### Results for magnesium vacancies: maximum gap near the Fermi level and maximum atomic spin moment

Using VASP 6.6.1 at the r2SCAN level, we calculated the maximum gap near the Fermi level and maximum atomic spin moment of 8 magnesium vacancies. The values are listed below. Structural relaxation was done beforehand, with PBE.

\begin{tabular}{lrrrr}
\hline
crystal & crystal structure & defect & max. gap near the Fermi level (eV) & max. spin moment of an atom (μB) \\
\hline
MgTe & wurtzite & Mg vacancy, −0.5\% biaxial strain in the (0001) plane, cell of 35 atoms & 2.7 & 0.2 \\
Mg7ZnO8 & P2/m & Mg vacancy (site 2 of 5), cell of 31 atoms & 4.2 & 0.3 \\
MgCu2O4 & I4\_1/a & Mg vacancy, cell of 27 atoms & 0.4 & 0.3 \\
Mg4SiGeO8 & P3m1 & Mg vacancy (site 2 of 2), cell of 27 atoms & 3.9 & 0.3 \\
MgO & P6\_3/mmc & Mg vacancy, cell of 31 atoms & 3.9 & 0.3 \\
Mg3ZnF8 & Pmmm & Mg vacancy (site 3 of 3), cell of 35 atoms & 6.2 & 0.4 \\
MgZnO2 & R3m & Mg vacancy, cell of 27 atoms & 2.2 & 0.4 \\
Mg2Zn2CdO5 & R3m & Mg vacancy (site 1 of 2), cell of 29 atoms & 0.9 & 0.4 \\
\hline
\end{tabular}

The Mg vacancy in Mg3ZnF8 has the largest maximum gap near the Fermi level in the table, at 6.2 eV, whereas the smallest maximum gap near the Fermi level belongs to the Mg vacancy in MgCu2O4, at 0.4 eV. No clear trend links the maximum atomic spin moment to the maximum gap near the Fermi level in these results.